Listed below are 14 point defects in crystals that contain gallium and their distance to the site's neighbours and change in volume per atom, each computed in Quantum ESPRESSO with PBEsol.

```
crystal      crystal structure                                                                defect  mean distance to neighbours (Å)  change in volume (%)
AlGaIn2N4                  I-4                                            Ge-doped, cell of 32 atoms                            1.895                   0.5
GaAlN2                    P3m1                                                              16.7% Ge                            1.973                   1.5
AlGaIn2O6                P-6m2                                                               5.56% F                            2.072                   2.3
GaMo2C                P6_3/mmc                                                               12.5% N                            2.095                  -0.2
GaHO2                     Pnma                                                              12.5% Pb                            2.277                   6.1
GaCuPCl             I2_12_12_1                                                                25% Zn                            2.289                   3.9
AlGa3P2N2                 P3m1                                            Pb-doped, cell of 32 atoms                            2.358                   3.9
AlGaInAs3                 P3m1                                                                25% Si                            2.439                   0.4
GaIn2P3                   P3m1  Cd-doped, +0.5% biaxial strain in the (0001) plane, cell of 24 atoms                            2.520                   0.2
Al2Ga3Sb4As               Imm2                                                                25% Se                            2.524                  -3.2
GaInP2                    P3m1                                            Pb-doped, cell of 32 atoms                            2.653                   0.9
Ga3Ru                 P4_2/mnm                                                              8.33% Pb                            2.695                   2.9
Ga3SbAsP                  P3m1                                                              16.7% Sn                            2.745                   4.6
Ga2In3As3P2                R3m                                                              16.7% Te                            2.843                   3.3
```

The distances to the site's neighbours range from 1.895 Å for Ge-doped AlGaIn2N4 to 2.843 Å for Ga2In3As3P2 with 16.7% Te. When the distance to the site's neighbours is compared with the change in volume per atom across the table, no systematic trend emerges. Averaged over the 3 crystals that contain nitrogen, the distance to the site's neighbours is 2.075 Å. For the remaining crystals the mean is 2.468 Å.